# Table of minimum direct gap, density and mean nearest-neighbour distance for crystals that contain titanium

Below are 9 crystals that contain titanium. Their minimum direct gap, density and mean nearest-neighbour distance come from calculations with LDA+U in SIESTA 5.4.2. Unlike the other columns, the mean atomic mass is not calculated. It is taken from the formula.

```
crystal            mean atomic mass (u)  minimum direct gap (eV)  density (g/cm³)  mean nearest-neighbour distance (Å)
ZrTiPb2O6 (I4/m)                   64.9                     2.29             8.43                               2.1043
ZrTiPb2O6 (P4mm)                   64.9                     2.20             8.22                               2.0510
Ba2ZrTiO6 (Fm-3m)                  51.0                     2.55             6.35                               2.1636
TiGeSn2O8 (P-1)                    40.5                     2.00             6.14                               1.9388
TiSiSn2O8 (P-1)                    36.8                     2.20             5.85                               1.8679
BaSrTiO4 (I4mm)                    48.1                     2.37             5.73                               2.1346
TiZnO3 (R-3)                       32.2                     3.27             5.32                               1.9111
TiO2 (rutile)                      26.6                     2.11             4.27                               1.9505
TiSiO4 (P6_3mc)                    23.3                     4.24             1.88                               1.6502
```

The mean nearest-neighbour distance and the mean atomic mass tend to rise together. A crystal with a larger mean nearest-neighbour distance usually has a higher mean atomic mass too. BaSrTiO4 does not fit the trend when compared with ZrTiPb2O6 (P4mm). It has the larger mean nearest-neighbour distance of the two (2.1346 Å and 2.0510 Å). However, its mean atomic mass is lower (48.1 u and 64.9 u).